## Comparison of crystals of space group Pm that contain tellurium by lattice parameter b and volume per atom

For 10 crystals of space group Pm that contain tellurium, the table gives the lattice parameter b and volume per atom. These are calculated values, obtained with rVV10 in the unnamed code.

| crystal | b (Å) | volume per atom (Å³) |
|---|---|---|
| Bi4Te2Se3S | 4.304 | 31.4 |
| In2Bi2Te3S3 | 4.163 | 29.9 |
| Ge2Pb2TeSe2S | 4.193 | 28.7 |
| Ga2Bi2Te3S3 | 4.043 | 27.9 |
| Al2Bi2Te3S3 | 3.950 | 27.7 |
| Hg6Sn2Te3Se5 | 4.284 | 27.6 |
| Zr4Te3Se4S | 3.795 | 27.4 |
| ZrW3Te8 | 3.599 | 27.4 |
| WMoTe4 | 3.556 | 26.9 |
| Cu2Ge2TeSe2S | 3.835 | 21.1 |

By and large, the volume per atom and the lattice parameter b rise together here: where the volume per atom is larger, the lattice parameter b is usually larger too. The trend does not hold for In2Bi2Te3S3 compared with Hg6Sn2Te3Se5. Although In2Bi2Te3S3 has the larger volume per atom, 29.9 Å³ against 27.6 Å³, its lattice parameter b of 4.163 Å is smaller than the 4.284 Å of Hg6Sn2Te3Se5. Of all entries, Bi4Te2Se3S has the largest lattice parameter b (4.304 Å) and WMoTe4 has the smallest lattice parameter b (3.556 Å).